Crystals that contain potassium and their density, band gap and formation energy

Listed here are 20 crystals that contain potassium with their density, band gap and formation energy. All values were calculated with PBE in GPAW 26.7.0.

| crystal | density (g/cm³) | band gap (eV) | formation energy (eV/atom) |
|---|---|---|---|
| KAlF4 (I-4m2) | 2.4 | 6.43 | -3.22 |
| K2PdH4 (I4/mmm) | 2.4 | 2.67 | -0.30 |
| KS (P-62m) | 1.9 | 1.43 | -0.95 |
| K3NaAg8 (P3m1) | 5.7 | 0.00 | -0.03 |
| KHgBr3 (R3c) | 4.6 | 0.48 | -1.06 |
| KAuS5 (Ibam) | 3.4 | 1.71 | -0.34 |
| K2NaCl3 (P-3m1) | 2.0 | 4.99 | -1.94 |
| KCuWN2 (P-4m2) | 6.1 | 0.00 | 0.16 |
| K2PdAs2 (Cmcm) | 3.8 | 0.65 | -0.52 |
| K3Cr2AgO8 (P-3m1) | 3.2 | 2.27 | -1.78 |
| KScZr2O6 (P4/mmm) | 4.4 | 1.66 | -2.87 |
| K3NaHg8 (P3m1) | 7.7 | 0.00 | -0.23 |
| KNi2Se2 (I4/mmm) | 5.1 | 0.00 | -0.51 |
| KLi4Ag3S4 (P-43m) | 3.6 | 0.98 | -0.73 |
| K4AsI (I4/mmm) | 2.2 | 0.00 | -0.63 |
| Rb3KSeS4 (R3m) | 2.7 | 1.46 | -0.69 |
| K2Au2I3F3 (Fmm2) | 4.2 | 0.35 | -1.20 |
| K6AsP (P-6m2) | 1.9 | 0.18 | -0.28 |
| KInCuS3 (Imm2) | 3.9 | 0.00 | -0.38 |
| KLaBr3Cl (R3m) | 3.6 | 3.38 | -2.09 |

Across the table, band gap and formation energy tend to move in opposite directions: where the band gap is larger, the formation energy is mostly lower. One case against the tendency: K2PdH4, with a larger band gap than K2Au2I3F3 (2.67 eV against 0.35 eV), has a formation energy of -0.30 eV/atom, which is higher than the -1.20 eV/atom of K2Au2I3F3.

For band gaps, PBE usually gives values smaller than those found in measurements. Compared with measurement, the volumes given by PBE are usually slightly large and the densities slightly low.